# Crystals with the zinc-blende structure: linear thermal expansion coefficient at 300 K and effective hole mass

Below are linear thermal expansion coefficient at 300 K and effective hole mass for 13 crystals with the zinc-blende structure. Every value is a calculated result. The calculations used PBE and were run in Quantum ESPRESSO 7.5.

```
crystal	linear thermal expansion at 300 K (×10⁻⁶/K)	hole mass (mₑ)
ZnSe	8.70	0.2
BeSe	7.40	0.4
AlAs	4.78	0.2
AlSb	5.25	0.2
BN	1.80	0.5
CdS	5.70	0.3
BeTe	7.96	0.3
CdSe	6.10	0.1
ZnS	7.59	0.4
BeS	6.44	0.5
BAs	4.35	0.2
AlP	3.61	0.3
BP	3.11	0.3
```

No clear tendency links the effective hole mass to the linear thermal expansion coefficient at 300 K in these data.